We calculated the density, formation energy, Young's modulus and bulk modulus of 8 crystals of space group Pm that contain phosphorus with PET-MAD-S 1.6, using UPET 0.3.1, and the results are collected in the following table.

| crystal | density (g/cm³) | formation energy (eV/atom) | Young's modulus (GPa) | bulk modulus (GPa) |
|---|---|---|---|---|
| Al2Ga4Sb2PN3 | 4.828 | -0.2943 | 88.50 | 77.9 |
| Ga2In2SbP3 | 4.878 | -0.2944 | 82.49 | 61.3 |
| Al2In2Sb2AsP | 4.693 | -0.3101 | 69.29 | 54.9 |
| Ga8Sb2As3P3 | 5.000 | -0.3787 | 101.73 | 63.9 |
| Al2Ga4SbP5 | 3.893 | -0.4698 | 107.44 | 71.8 |
| Al4In2As5P | 4.250 | -0.5330 | 88.66 | 65.1 |
| AlGaPN | 3.868 | -0.5622 | 163.54 | 115.1 |
| TaNbAsP | 9.470 | -0.8914 | 249.01 | 163.8 |

- Within this set, the formation energy does not vary in any consistent way with the density.
- The highest density in the table is that of TaNbAsP, at 9.470 g/cm³, whereas AlGaPN, at 3.868 g/cm³, has the lowest.
- Separating the 5 crystals that contain aluminium from the others gives mean values of the density of 4.306 g/cm³ and 6.449 g/cm³, respectively.

These results do not imply that all of the crystals can be prepared. Calculations of this kind are silent on that question, and some of the structures are hypothetical.